## Computed minimum direct gap and volume per atom, crystals of space group I4/mcm

The minimum direct gap and volume per atom shown here were calculated for 10 crystals of space group I4/mcm with VASP at the LDA level. The mean atomic masses were not computed but derived from the formulas.

```
crystal   minimum direct gap (eV)  mean atomic mass (u)  volume per atom (Å³)
AlTlSe2                       0.2                 97.33                  24.3
ScInSe2                       0.4                 79.43                  25.0
LiInSe2                       1.2                 69.93                  22.0
CsPbBr3                       1.4                115.96                  37.1
CsPb2I5                       1.9                147.73                  37.1
SrSnO3                        2.1                 50.87                  12.9
CsPb2Br5                      3.1                118.35                  31.1
CsPb2Cl5                      3.8                 90.57                  27.5
SrHfO3                        4.1                 62.82                  13.1
KHF2                          7.3                 19.53                  12.1
```

For most crystals, the larger the volume per atom, the higher the mean atomic mass. Compare ScInSe2 and AlTlSe2. With 25.0 Å³, the volume per atom of ScInSe2 is larger than the 24.3 Å³ of AlTlSe2, yet its mean atomic mass, 79.43 u, is lower than 97.33 u. Down the group, the volume per atom increases steadily: CsPb2Cl5 27.5 Å³, CsPb2Br5 31.1 Å³, CsPb2I5 37.1 Å³.

LDA usually gives volumes slightly smaller than measured, and so densities slightly too high.